We calculated the effective electron mass and band gap of 6 crystals that contain arsenic with BLYP. The calculations were run in SIESTA, and the results are collected in the table below. All structures were first relaxed with PBE. Only then were the listed properties calculated, with a different method. Unlike the other columns, the mean atomic mass was not calculated but simply taken from the formula.

```
crystal,structure,electron mass (mₑ),mean atomic mass (u),band gap (eV)
Ga2InAsP2,Imm2,0.04,65.19,0.5
Al4GaAs4P,R3m,0.11,50.83,1.3
Al2Ga3AsP4,R3m,0.13,46.20,1.4
Tl3As5O9,P31m,1.18,66.57,3.0
K3As5O9,P31m,0.67,37.41,3.1
Rb3As5O9,P31m,0.64,45.59,3.1
```

Averaged over the 3 crystals that contain oxygen, the band gap is 3.1 eV, compared with 1.1 eV for the rest. As a rule, crystals with a larger band gap also have a larger effective electron mass, though the tendency is not strict. Compare Rb3As5O9 with Tl3As5O9: the band gap of Rb3As5O9 is larger (3.1 eV against 3.0 eV), while its effective electron mass is smaller (0.64 mₑ against 1.18 mₑ). This runs against the tendency.

It should be kept in mind that not every crystal listed here is known to be makeable. Some have so far been studied only in calculations.